Volume per atom and density in crystals of space group P-1

For 11 crystals of space group P-1, the volume per atom and density given below were obtained from PBE calculations performed in VASP 6.6.1.

```
crystal  volume per atom (Å³)  density (g/cm³)
HfSi3O2                  14.2              5.7
W                        15.9             19.2
TaSi6                    16.1              5.2
Al                       16.5              2.7
KF                       17.3              2.8
MgZr2N                   18.0              5.1
Sr4SnN4                  19.8              4.9
NaP3                     22.4              2.1
Ca                       42.2              1.6
NaSr                     48.6              1.9
K                        73.8              0.9
```

In most cases, the volume per atom is smaller where the density is higher. MgZr2N and Al run counter to this trend. The density is 5.1 g/cm³ for MgZr2N and 2.7 g/cm³ for Al, whereas the volume per atom is 18.0 Å³ and 16.5 Å³, so that the volume per atom of MgZr2N is larger despite its higher density. Density equals the mean atomic mass divided by the volume per atom. For MgZr2N the larger volume per atom is more than offset by heavier atoms, 55.2 u against 27.0 u for Al, so MgZr2N is the denser of the two. The lowest density in the table is that of K (0.9 g/cm³), and the highest density is that of W (19.2 g/cm³).